## Density of states near the Fermi level, defect formation energy, outward shift of the neighbours and maximum shift of a host atom of palladium vacancies

This table contains calculated values of density of states near the Fermi level, defect formation energy, outward shift of the neighbours and maximum shift of a host atom for 12 palladium vacancies. All calculations were done in VASP 6.6.1 using PBE.

```json
[
  {"crystal": "Ti2PdIrSi4", "crystal structure": "Pm", "defect": "Pd vacancy, cell of 31 atoms", "DOS within 0.4 eV of the Fermi level (states/eV per atom)": 0.530, "defect formation energy (eV)": 1.282, "mean outward shift of neighbours (Å)": -0.184, "max. shift of a host atom (Å)": 0.5},
  {"crystal": "LaPd2As2", "crystal structure": "I4/mmm", "defect": "Pd vacancy, cell of 24 atoms", "DOS within 0.4 eV of the Fermi level (states/eV per atom)": 0.380, "defect formation energy (eV)": 0.532, "mean outward shift of neighbours (Å)": -0.135, "max. shift of a host atom (Å)": 0.2},
  {"crystal": "PdAs2", "crystal structure": "Pa-3", "defect": "Pd vacancy, cell of 23 atoms", "DOS within 0.4 eV of the Fermi level (states/eV per atom)": 0.442, "defect formation energy (eV)": 2.304, "mean outward shift of neighbours (Å)": -0.125, "max. shift of a host atom (Å)": 0.1},
  {"crystal": "PdPt3Si4", "crystal structure": "Pm", "defect": "Pd vacancy, cell of 31 atoms", "DOS within 0.4 eV of the Fermi level (states/eV per atom)": 0.267, "defect formation energy (eV)": 1.629, "mean outward shift of neighbours (Å)": -0.107, "max. shift of a host atom (Å)": 0.2},
  {"crystal": "PdPt2IrSi4", "crystal structure": "Pm", "defect": "Pd vacancy, +2% biaxial strain in the (001) plane, cell of 31 atoms", "DOS within 0.4 eV of the Fermi level (states/eV per atom)": 0.258, "defect formation energy (eV)": 2.187, "mean outward shift of neighbours (Å)": -0.084, "max. shift of a host atom (Å)": 0.2},
  {"crystal": "LiPd2Sn", "crystal structure": "Heusler", "defect": "Pd vacancy, cell of 31 atoms", "DOS within 0.4 eV of the Fermi level (states/eV per atom)": 0.394, "defect formation energy (eV)": 0.888, "mean outward shift of neighbours (Å)": -0.080, "max. shift of a host atom (Å)": 0.1},
  {"crystal": "NiPd", "crystal structure": "R-3m", "defect": "Pd vacancy, cell of 31 atoms", "DOS within 0.4 eV of the Fermi level (states/eV per atom)": 1.492, "defect formation energy (eV)": 1.506, "mean outward shift of neighbours (Å)": -0.055, "max. shift of a host atom (Å)": 0.1},
  {"crystal": "FePd", "crystal structure": "R-3m", "defect": "Pd vacancy, cell of 31 atoms", "DOS within 0.4 eV of the Fermi level (states/eV per atom)": 1.020, "defect formation energy (eV)": 1.798, "mean outward shift of neighbours (Å)": -0.050, "max. shift of a host atom (Å)": 0.1},
  {"crystal": "ZnPd2", "crystal structure": "Pnma", "defect": "Pd vacancy (site 1 of 2), cell of 23 atoms", "DOS within 0.4 eV of the Fermi level (states/eV per atom)": 0.367, "defect formation energy (eV)": 1.283, "mean outward shift of neighbours (Å)": -0.044, "max. shift of a host atom (Å)": 0.2},
  {"crystal": "Al2Pd3", "crystal structure": "I4/mmm", "defect": "Pd vacancy (14-fold site), cell of 24 atoms", "DOS within 0.4 eV of the Fermi level (states/eV per atom)": 0.352, "defect formation energy (eV)": 0.359, "mean outward shift of neighbours (Å)": -0.022, "max. shift of a host atom (Å)": 0.1},
  {"crystal": "Ag3Pd", "crystal structure": "Cu3Au type", "defect": "Pd vacancy, cell of 31 atoms", "DOS within 0.4 eV of the Fermi level (states/eV per atom)": 0.286, "defect formation energy (eV)": 0.753, "mean outward shift of neighbours (Å)": -0.015, "max. shift of a host atom (Å)": 0.0},
  {"crystal": "CrPdO2", "crystal structure": "R-3m", "defect": "Pd vacancy, cell of 27 atoms", "DOS within 0.4 eV of the Fermi level (states/eV per atom)": 0.467, "defect formation energy (eV)": 0.831, "mean outward shift of neighbours (Å)": 0.088, "max. shift of a host atom (Å)": 0.1}
]
```

The outward shift of the neighbours is largest for the Pd vacancy in CrPdO2 (0.088 Å) and smallest for the Pd vacancy in Ti2PdIrSi4 (-0.184 Å). A larger maximum shift of a host atom usually goes together with a smaller outward shift of the neighbours in this table. This does not hold for the Pd vacancy in ZnPd2 and the Pd vacancy in PdAs2: the Pd vacancy in ZnPd2 has the larger maximum shift of a host atom of the two, 0.2 Å compared with 0.1 Å, while its outward shift of the neighbours of -0.044 Å is larger than the -0.125 Å of the Pd vacancy in PdAs2. Averaged over the 3 crystals that contain silicon, the outward shift of the neighbours is -0.125 Å, compared with -0.049 Å for the remaining crystals. All defects are taken as neutral. Their energies refer to atoms exchanged with the pure elements.